The table lists shear modulus, elastic constant C11, transverse speed of sound and volume per atom for 7 elemental crystals. All values were calculated with CHGNet 0.3.0 in the chgnet package.

\begin{tabular}{lrrrrr}
\hline
crystal & structure & shear modulus (GPa) & C11 (GPa) & transverse speed of sound (km/s) & volume per atom (Å³) \\
\hline
C & diamond & 245.54 & 554 & 8.38 & 5.7 \\
Si & diamond & 42.05 & 119 & 4.28 & 20.4 \\
Mo & bcc & 48.15 & 367 & 2.19 & 15.9 \\
Ru & hcp & 45.47 & 380 & 1.94 & 14.0 \\
W & bcc & 53.62 & 322 & 1.68 & 16.2 \\
Ta & bcc & 26.91 & 225 & 1.28 & 18.4 \\
Nb & bcc & 9.69 & 163 & 1.08 & 18.5 \\
\hline
\end{tabular}

Shear modulus ranges from 9.69 GPa for Nb up to 245.54 GPa for C. On the whole, shear modulus runs against volume per atom: where the volume per atom is larger, the shear modulus tends to be lower. The trend does not hold for W and Ru. Although the volume per atom of W is larger (16.2 Å³ versus 14.0 Å³), its shear modulus is higher (53.62 GPa versus 45.47 GPa). The 4 crystals that have the bcc structure have a mean shear modulus of 34.59 GPa, the others one of 111.02 GPa.